### Results for films that contain hafnium: minimum direct gap, mean nearest-neighbour distance and electron affinity

The table lists the minimum direct gap, mean nearest-neighbour distance and electron affinity of 11 films that contain hafnium, calculated with PBEsol in VASP.

```
crystal         crystal structure                   film  minimum direct gap (eV)  mean nearest-neighbour distance (Å)  electron affinity (eV)
Y2HfGeO7(010)                  Cm                 13.9 Å                      3.7                               1.9058                     2.0
HfO2(100)                       –  7 Å, O at the surface                      3.8                               1.9985                     2.1
HfSO(001)                   P2_13                  5.6 Å                      2.7                               2.0920                     3.1
HfTiO4(010)              P2_12_12                  7.6 Å                      2.6                               1.9068                     3.9
HfSiO4(100)                P4/nbm                  5.0 Å                      4.6                               1.7391                     3.0
HfGeO4(010)                P2_1/m                  5.8 Å                      4.4                               1.8052                     3.3
HfWN2O2(010)                   Pc                 15.1 Å                      1.6                               1.9212                     5.0
HfZn2SnO6(010)             P2_1/c                  8.0 Å                      2.0                               1.9559                     4.6
Hf3SnO8(001)                 Immm                 10.2 Å                      1.9                               2.0062                     5.2
HfCdAs2O8(100)              I-4m2                  6.9 Å                      2.9                               1.7915                     4.9
ZrHfC2(10-10)                R-3m                  3.8 Å                      0.5                               2.1607                     3.2
```

A larger mean nearest-neighbour distance mostly goes with a smaller minimum direct gap. The tendency does not hold for HfSO(001) and HfWN2O2(010): the mean nearest-neighbour distance of HfSO(001) is larger (2.0920 Å against 1.9212 Å), but its minimum direct gap, 2.7 eV, is larger than that of HfWN2O2(010), 1.6 eV.